# Calculated outward shift of the neighbours, density of states near the Fermi level and defect formation energy for hafnium vacancies

15 hafnium vacancies. Columns: outward shift of the neighbours, density of states near the Fermi level and defect formation energy. Values calculated with PBEsol, run in VASP 6.6.1.

```
crystal     crystal structure                                                                  defect  mean outward shift of neighbours (Å)  DOS within 0.4 eV of the Fermi level (states/eV per atom)  defect formation energy (eV)
ScHfSi               P6_3/mmc                                            Hf vacancy, cell of 35 atoms                                -0.020                                                      0.850                          0.10
Zr3Hf                   P-6m2                                            Hf vacancy, cell of 35 atoms                                -0.016                                                      1.071                          2.33
HfTaSi2                  R-3m                                            Hf vacancy, cell of 27 atoms                                -0.442                                                      0.545                          2.42
HfAl2                P6_3/mmc                                            Hf vacancy, cell of 35 atoms                                 0.012                                                      0.358                          3.04
HfTiSi4                  Amm2                                            Hf vacancy, cell of 29 atoms                                -0.129                                                      0.263                          3.20
Hf3Si2                 P4/mbm                              Hf vacancy (6-fold site), cell of 29 atoms                                -0.045                                                      0.651                          4.09
ZrHfTi2N4                Pmm2                                            Hf vacancy, cell of 31 atoms                                 0.080                                                      0.312                          4.13
ZrHf2TiSi8               C222                                            Hf vacancy, cell of 23 atoms                                -0.074                                                      0.434                          4.21
ZrHfN2                  P-6m2                                            Hf vacancy, cell of 35 atoms                                 0.109                                                      0.263                          4.43
Hf2Ti4C3N3                 Cm                      Hf vacancy (next to 2 C and 4 N), cell of 35 atoms                                 0.062                                                      0.240                          5.48
Hf2InC               P6_3/mmc                                            Hf vacancy, cell of 31 atoms                                 0.105                                                      0.441                          5.55
Hf2CN                    P2/m                              Hf vacancy (site 1 of 4), cell of 23 atoms                                 0.095                                                      0.145                          5.81
HfB2                   P6/mmm  Hf vacancy, +1.6% biaxial strain in the (0001) plane, cell of 23 atoms                                -0.005                                                      0.157                          6.02
Zr2Hf2C3N                R-3m                                            Hf vacancy, cell of 31 atoms                                 0.108                                                      0.209                          7.26
HfC                    I4/mmm   Hf vacancy, +0.5% biaxial strain in the (001) plane, cell of 31 atoms                                 0.094                                                      0.249                          9.54
```

- The largest outward shift of the neighbours belongs to the Hf vacancy in ZrHfN2 (0.109 Å) and the smallest to the Hf vacancy in HfTaSi2 (-0.442 Å).
- Where the defect formation energy is higher, the outward shift of the neighbours is mostly larger too.
- The Hf vacancy in ZrHf2TiSi8 and the Hf vacancy in HfAl2 go against the trend. Defect formation energy: 4.21 eV and 3.04 eV. Outward shift of the neighbours: -0.074 Å and 0.012 Å, so the outward shift of the neighbours of the Hf vacancy in ZrHf2TiSi8 is smaller.
- One more deviation concerns the Hf vacancy in HfB2 and the Hf vacancy in ZrHfN2. Of the two, the Hf vacancy in HfB2 has the higher defect formation energy, 6.02 eV to 4.43 eV. Its outward shift of the neighbours (-0.005 Å) is nevertheless smaller than that of the Hf vacancy in ZrHfN2 (0.109 Å).

The defects considered carry no charge, and their energies assume atoms exchanged with the pure elements.